This entry records mean nearest-neighbour distance, net spin moment per atom, density of states near the Fermi level and surface energy for 16 films with (001) faces. None of the values are measured: each comes from a PBEsol calculation in VASP 6.6.1.

| crystal | crystal structure | film | mean nearest-neighbour distance (Å) | net moment per atom (μB) | DOS within 0.2 eV of the Fermi level (states/eV per atom) | surface energy (J/m²) |
|---|---|---|---|---|---|---|
| CoCu5(001) | P2/m | 18.5 Å | 2.473 | 0.2 | 0.649 | 1.7 |
| PrAs(001) | rock salt | 5.9 Å | 2.910 | 1.0 | 4.347 | 0.8 |
| Fe(001) | fcc | 3.4 Å | 2.406 | 2.6 | 0.893 | 2.8 |
| FeB(001) | Pnma | 5.9 Å | 1.889 | 0.9 | 0.606 | 3.3 |
| Co(001) | fcc | 19.3 Å | 2.428 | 1.6 | 1.145 | 2.9 |
| Fe2As(001) | P4/nmm | 5.8 Å | 2.454 | 1.3 | 0.741 | 1.0 |
| GdN(001) | rock salt | 4.9 Å | 2.244 | 3.5 | 0.020 | 0.9 |
| MoO2(001) | P4_2/mnm | 7.9 Å | 1.900 | 0.0 | 0.545 | 1.3 |
| CoCu2(001) | I4/mmm | 11.0 Å | 2.452 | 0.5 | 0.927 | 1.9 |
| Ni(001) | fcc | 6.9 Å | 2.407 | 0.7 | 1.785 | 2.6 |
| Fe2Si(001) | I4/mmm | 13.2 Å | 2.364 | 1.0 | 0.926 | 3.2 |
| AlCoRu(001) | Cmcm | 8.5 Å | 2.411 | 0.7 | 1.155 | 2.1 |
| CoPt(001) | C2/m | 13.3 Å | 2.537 | 1.1 | 1.179 | 2.4 |
| MnSi(001) | P2_13 | 4.5 Å | 2.336 | 1.1 | 0.643 | 2.4 |
| GdP(001) | rock salt | 11.3 Å | 2.792 | 3.5 | 0.092 | 0.8 |
| MnCu2Sn(001) | Cmcm | 4.3 Å | 2.597 | 1.0 | 0.573 | 1.2 |

Density of states near the Fermi level and net spin moment per atom do not appear to be connected in any clear way across these crystals.